A table of crystals of space group P4/nmm that contain germanium with their maximum atomic spin moment and volume per atom

We start from a table of 12 crystals of space group P4/nmm that contain germanium. The columns give the maximum atomic spin moment and volume per atom, which were obtained from PBE calculations run in VASP. The mean atomic mass needs no calculation of the electronic structure. The formula is enough to give it.

```
crystal     max. spin moment of an atom (μB)  mean atomic mass (u)  volume per atom (Å³)
LaNiPdGe2                               0.00                  89.9                  18.7
MnAlGe                                  1.99                  51.5                  15.0
LaCo2SiGe                               0.38                  71.5                  16.5
AlFe2Co4Ge                              2.86                  55.9                  11.7
LuNiCuGe2                               0.00                  88.5                  16.3
InFe2Co4Ge                              2.90                  66.9                  12.6
EuZn2Ge2                                6.56                  85.6                  20.0
SrFe3Ge                                 2.22                  65.6                  17.6
SrNi2AuGe                               0.00                  94.9                  18.7
CaBeCoGe2                               0.00                  50.7                  16.1
LaCoNiGe2                               0.61                  80.4                  17.5
BaMnGe                                  3.41                  88.3                  29.6
```

If we sort by volume per atom, BaMnGe comes out on top with 29.6 Å³ and AlFe2Co4Ge ends up last with 11.7 Å³. As a rule, mean atomic mass and volume per atom move together in this table. A higher mean atomic mass tends to come with a larger volume per atom, though not in every case. A departure from this is found for LuNiCuGe2 and SrFe3Ge. Although the mean atomic mass of LuNiCuGe2 is higher (88.5 u versus 65.6 u), its volume per atom is smaller (16.3 Å³ versus 17.6 Å³). Likewise, compare SrNi2AuGe with BaMnGe. Although SrNi2AuGe has the higher mean atomic mass of the two (94.9 u against 88.3 u), its volume per atom is smaller (18.7 Å³ against 29.6 Å³). The mean volume per atom is 14.0 Å³ for the 3 crystals that contain iron and 18.7 Å³ for those that do not. LaNiPdGe2 and BaMnGe are close in mean atomic mass (89.9 u and 88.3 u) and still differ clearly in volume per atom (18.7 Å³ and 29.6 Å³).